Calculated minimum optical phonon frequency, density, Debye temperature and Poisson's ratio of crystals of space group Pm

This table contains calculated minimum optical phonon frequency, density, Debye temperature and Poisson's ratio for 9 crystals of space group Pm. Method: MACE-MPA-0. Program: MACE.

| crystal | min. optical phonon at Γ (cm⁻¹) | density (g/cm³) | elastic Debye temperature (K) | Poisson's ratio |
|---|---|---|---|---|
| NbSi2GeO8 | 138 | 5.1 | 817 | 0.2492 |
| Ti2Mo2CN | 97 | 7.1 | 503 | 0.3295 |
| Zr3HfSi4 | 86 | 6.7 | 498 | 0.2190 |
| MgZnGa2In2O8 | 89 | 5.7 | 456 | 0.3290 |
| PtIr2RuSi4 | 73 | 11.3 | 381 | 0.3049 |
| Pt3IrSi2Ge2 | 43 | 12.9 | 297 | 0.3434 |
| Ga4Sb2AsP | 52 | 5.1 | 271 | 0.2745 |
| Pd5Pt3Ge8 | 46 | 10.6 | 261 | 0.3474 |
| NiAu2PdSi4 | 30 | 9.2 | 256 | 0.3747 |

Where the Poisson's ratio is higher, the Debye temperature is mostly lower. The tendency does not hold in every case. Compare Ti2Mo2CN and Ga4Sb2AsP: the former has the higher Poisson's ratio (0.3295 against 0.2745), but its Debye temperature is higher (503 K against 271 K). Across the table, the Poisson's ratio ranges from 0.2190 for Zr3HfSi4 to 0.3747 for NiAu2PdSi4. Not all of the crystals listed are necessarily obtainable, and calculations of this kind cannot decide this. Some exist only on paper.